## Worked example on films with (11-20) faces: band gap and surface energy

In the table, 9 films with (11-20) faces appear with their band gap and surface energy. Each value was calculated with PBE in ABINIT 10.8.3.

| crystal | crystal structure | film | band gap (eV) | surface energy (J/m²) |
|---|---|---|---|---|
| Mg2AsI(11-20) | R3m | 6.7 Å | 1.373 | 0.316 |
| Ga2SbP(11-20) | P3m1 | 4.1 Å | 1.552 | 0.318 |
| YBiO3(11-20) | P3m1 | 7.5 Å | 2.664 | 0.445 |
| AlH3(11-20) | R-3c | 11.2 Å | 1.739 | 0.576 |
| Al5AsP4(11-20) | R3m | 5.9 Å | 0.388 | 0.900 |
| MoN(11-20) | WC type | 4.3 Å | 0.000 | 1.988 |
| MoP(11-20) | WC type | 6.5 Å | 0.000 | 2.320 |
| TaP(11-20) | WC type | 6.6 Å | 0.000 | 2.479 |
| ZrNbC2(11-20) | R-3m | 8.1 Å | 0.000 | 3.052 |

When the crystals were compared by surface energy and by band gap, a higher surface energy was mostly matched by a smaller band gap. This did not hold for YBiO3(11-20) and Mg2AsI(11-20). Although the surface energy was higher for YBiO3(11-20) (0.445 J/m²) than for Mg2AsI(11-20) (0.316 J/m²), the band gap of YBiO3(11-20) (2.664 eV) was larger than that of Mg2AsI(11-20) (1.373 eV). At one end of the range stood ZrNbC2(11-20), with a surface energy of 3.052 J/m², the highest surface energy in the table. At the other end stood Mg2AsI(11-20), with 0.316 J/m².